Calculated values of density of states near the Fermi level and outward shift of the neighbours for 8 point defects in crystals that contain titanium follow. Method: r2SCAN. Program: unnamed code.

| crystal | crystal structure | defect | DOS within 0.4 eV of the Fermi level (states/eV per atom) | mean outward shift of neighbours (Å) |
|---|---|---|---|---|
| TiMoSi2C4 | P3m1 | C-on-Si antisite (site 2 of 2), cell of 32 atoms | 0.34 | -0.200 |
| TiZn3AgP4 | P-43m | Ti vacancy, cell of 35 atoms | 0.50 | -0.105 |
| Ti2SiGe | C2/m | Si-on-Ge antisite, +2.4% biaxial strain in the (001) plane, cell of 36 atoms | 0.55 | -0.048 |
| Hf2Ti4C3N3 | Cm | Ti-on-Hf antisite (next to 4 C and 2 N), cell of 24 atoms | 0.30 | -0.041 |
| TiNbAl6 | C2/m | Al vacancy (next to 8 Al, 3 Nb and 1 Ti), cell of 23 atoms | 0.47 | -0.037 |
| TiSi | Cmmm | Si-on-Ti antisite, cell of 32 atoms | 0.55 | -0.018 |
| Ti5Nb | P6/mmm | Ti-on-Nb antisite, cell of 36 atoms | 1.14 | 0.002 |
| TiPt | Pmma | Ti-on-Pt antisite, cell of 32 atoms | 0.87 | 0.052 |

A larger outward shift of the neighbours tends to go with a higher density of states near the Fermi level. Against this, the Ti-on-Hf antisite in Hf2Ti4C3N3 has a larger outward shift of the neighbours than the Ti vacancy in TiZn3AgP4 (-0.041 Å against -0.105 Å) but a lower density of states near the Fermi level (0.30 states/eV per atom against 0.50 states/eV per atom). The largest outward shift of the neighbours belongs to the Ti-on-Pt antisite in TiPt (0.052 Å), the smallest outward shift of the neighbours to the C-on-Si antisite in TiMoSi2C4 (-0.200 Å).